We have now completed r2SCAN+D3(BJ) calculations in GPAW for 13 films with (11-20) faces, and the table below gives the resulting electron affinity, ionisation energy and band gap for each of them. Structural relaxation had already been carried out with PBEsol before these values were calculated.

| crystal | crystal structure | film | electron affinity (eV) | ionisation energy (eV) | band gap (eV) |
|---|---|---|---|---|---|
| Si2Sn(11-20) | P3m1 | 8.2 Å, H-capped | 3.362 | 4.77 | 1.412 |
| Cd2AsCl(11-20) | P3m1 | 4.4 Å | 3.629 | 5.74 | 2.111 |
| Li3N(11-20) | P6/mmm | 12.6 Å | 2.679 | 3.69 | 1.011 |
| Ga3As2P(11-20) | P3m1 | 9.9 Å | 4.231 | 5.31 | 1.083 |
| AlP(11-20) | wurtzite | 7.7 Å | 3.947 | 6.15 | 2.201 |
| NaBiSe2(11-20) | R3m | 9.8 Å | 3.744 | 5.40 | 1.660 |
| AlCuTe2(11-20) | P3m1 | 4.2 Å | 3.341 | 5.31 | 1.972 |
| BeSiP2(11-20) | R3m | 7.2 Å | 5.014 | 5.71 | 0.692 |
| CdHg2Te3(11-20) | P3m1 | 6.9 Å | 3.873 | 5.19 | 1.315 |
| CsBrF6(11-20) | R-3 | 11.9 Å | 4.311 | 8.42 | 4.105 |
| Li2AlAuAs2(11-20) | R3m | 8.5 Å | 3.398 | 4.19 | 0.791 |
| ZnHgSeS(11-20) | P3m1 | 8.0 Å | 4.199 | 5.88 | 1.684 |
| GaInAsN(11-20) | P3m1 | 3.6 Å | 3.717 | 5.38 | 1.659 |

On the whole, crystals with a larger electron affinity also tend to have a higher ionisation energy, although the trend is not without exceptions. The comparison between Ga3As2P(11-20) and Cd2AsCl(11-20) runs the other way. Although the electron affinity of Ga3As2P(11-20) is larger, at 4.231 eV against 3.629 eV, its ionisation energy is lower, at 5.31 eV against 5.74 eV.